This table covers 8 crystals of space group Cmmm that contain nitrogen. For each crystal it gives the density of states near the Fermi level, lattice parameter b and lattice parameter c. The values come from calculations with PBEsol in VASP.

| crystal | DOS within 0.2 eV of the Fermi level (states/eV per atom) | b (Å) | c (Å) |
|---|---|---|---|
| Zr4CN3 | 0.28 | 9.167 | 3.243 |
| Hf4CN3 | 0.25 | 9.036 | 3.199 |
| Ta4CN3 | 0.34 | 8.801 | 3.119 |
| ZrRu3N4 | 0.91 | 8.663 | 3.276 |
| NbMo3N4 | 0.61 | 8.526 | 3.338 |
| Ti4CN3 | 0.36 | 8.458 | 2.986 |
| Ti4CN | 0.57 | 6.989 | 3.058 |
| Mn2Co2N | 0.73 | 6.385 | 2.755 |

The lattice parameter b and the density of states near the Fermi level tend to move in opposite directions. There may be exceptions. Not every pair follows the trend. For ZrRu3N4, the lattice parameter b is 8.663 Å and the density of states near the Fermi level is 0.91 states/eV per atom. For Ti4CN, they are 6.989 Å and 0.57 states/eV per atom. So ZrRu3N4 has the larger lattice parameter b but the higher density of states near the Fermi level. Split the table into two groups. The 5 crystals that contain carbon have a mean density of states near the Fermi level of 0.36 states/eV per atom. The rest have a mean of 0.75 states/eV per atom. No crystal in the table has a density of states near the Fermi level above that of ZrRu3N4, which is 0.91 states/eV per atom. No crystal has one below that of Hf4CN3, which is 0.25 states/eV per atom. In Ti4CN3 0.36 states/eV per atom, Zr4CN3 0.28 states/eV per atom, Hf4CN3 0.25 states/eV per atom, one element moves down its group. The density of states near the Fermi level decreases every time.